Table of volume per atom and minimum direct gap for crystals that contain magnesium

We calculated the volume per atom and minimum direct gap of 19 crystals that contain magnesium with PBEsol. The calculations were run in VASP 6.6.1, and the results are collected in the table below.

| crystal | volume per atom (Å³) | minimum direct gap (eV) |
|---|---|---|
| Mg2ZnHg2Te5 (Cm) | 32.67 | 0.671 |
| KMgAs (P6_3mc) | 32.37 | 0.329 |
| MgCdSe2 (Pmn2_1) | 27.16 | 1.348 |
| Mg5Se4S (R3m) | 25.39 | 2.529 |
| MgHg2S3 (Imm2) | 24.42 | 0.537 |
| Mg4Te3Se (P-6m2) | 24.41 | 1.487 |
| Mg6ZnSe7 (R-3m) | 19.96 | 1.408 |
| Mg5TeS4 (I4/m) | 19.08 | 2.158 |
| Cs2MgH2F2 (I4/mmm) | 18.49 | 3.619 |
| Mg2GeSnO4 (Cm) | 12.77 | 2.155 |
| MgSnO3 (cubic perovskite) | 12.70 | 2.060 |
| Mg2Be4P3N (Cm) | 12.59 | 0.553 |
| CaMgW2O8 (I-4) | 11.83 | 3.451 |
| Sr2MgH6 (P-3m1) | 11.69 | 2.945 |
| MgSO4 (Pnma) | 11.37 | 5.740 |
| Mg6WSeO12 (R-3) | 10.54 | 3.010 |
| MgTi2ZnO6 (R3) | 10.19 | 3.169 |
| MgAl2SnO6 (R32) | 9.57 | 1.567 |
| Li2MgC2O6 (R-3) | 9.09 | 5.205 |

The minimum direct gap and the volume per atom tend to run in opposite directions here. Where the minimum direct gap is larger, the volume per atom is mostly smaller. One exception is Cs2MgH2F2. Its minimum direct gap is larger than that of MgAl2SnO6 (3.619 eV against 1.567 eV), yet its volume per atom is larger (18.49 Å³ against 9.57 Å³). The volume per atom ranges from 9.09 Å³ for Li2MgC2O6 to 32.67 Å³ for Mg2ZnHg2Te5.